Crystals of four elements: volume per atom and maximum zone-centre phonon frequency without LO shift

We calculate the volume per atom and maximum zone-centre phonon frequency without LO shift of 12 crystals of four elements. We use MACE-MPA-0 and run the calculations in MACE 0.3.16. The table below shows the results.

```
crystal,volume per atom (Å³),"max. phonon at Γ, no LO shift (cm⁻¹)"
TiNbV2O8 (Cmmm),11.1,674
ZrHf4C4N (R3m),12.5,668
FeRe2SnC (P4/mmm),13.0,486
NbMo2Si5Ge (Cm),14.1,387
TlCuPb2O5 (P4/mmm),14.5,588
YAlIn2N4 (I-4),15.1,610
Y2GeSnO7 (Cm),15.4,809
Ta2WSi4Ge (Pmm2),15.4,244
NbAl8CuRh2 (Cmmm),17.7,395
InNi4Sn2Sb (I4/mmm),18.4,177
CsNdNi4As4 (C2/m),19.7,234
CaCdAsI (P-6m2),34.5,204
```

CaCdAsI has the largest volume per atom in the table, at 34.5 Å³. TiNbV2O8 has the smallest, at 11.1 Å³. The volume per atom and the maximum zone-centre phonon frequency without LO shift tend to move in opposite directions. A larger volume per atom usually goes with a lower maximum zone-centre phonon frequency without LO shift.

An exception is Y2GeSnO7 against FeRe2SnC: Y2GeSnO7 has the larger volume per atom of the two (15.4 Å³ against 13.0 Å³), yet its maximum zone-centre phonon frequency without LO shift of 809 cm⁻¹ is higher than that of FeRe2SnC (486 cm⁻¹). YAlIn2N4 and Ta2WSi4Ge have nearly the same volume per atom, 15.1 Å³ and 15.4 Å³. Their maximum zone-centre phonon frequency without LO shift differs clearly: 610 cm⁻¹ against 244 cm⁻¹.